**Computed volume per atom and formation energy for crystals that contain tin**

The volume per atom and formation energy shown here for 15 crystals that contain tin come from PET-MAD-S 1.6 calculations run in UPET.

| crystal | structure | volume per atom (Å³) | formation energy (eV/atom) |
|---|---|---|---|
| Ti3Sn | P6_3/mmc | 17.977 | -0.33 |
| Si4GeSn2C5 | Pm | 13.582 | 0.26 |
| PtSnSe4 | Imma | 25.768 | -0.43 |
| Sn2SN | P4/mmm | 19.119 | 0.42 |
| Ba2GeSnF12 | C2/m | 14.477 | -3.39 |
| CuAu2Sn3 | P6_3/mcm | 21.567 | -0.06 |
| La3Ag2Au2Sn4 | Imm2 | 25.182 | -0.71 |
| Si2Sn3Pb3 | P3m1 | 33.449 | 0.24 |
| LaSnPb2 | P4/mmm | 29.248 | -0.58 |
| Au3Sn | Imm2 | 19.384 | 0.02 |
| CuPdSn2 | Pmma | 19.522 | -0.21 |
| SnPb4SeS4 | I4mm | 27.074 | -0.64 |
| Mg4Cu3AuSn4 | P-43m | 20.357 | -0.26 |
| Mg2Sn | P-62m | 22.953 | -0.05 |
| InSn2 | P2 | 27.368 | 0.09 |

The formation energy doesn't follow the volume per atom in any obvious pattern across this table. The 3 crystals that contain lead have a mean volume per atom of 29.924 Å³, the others one of 20.605 Å³.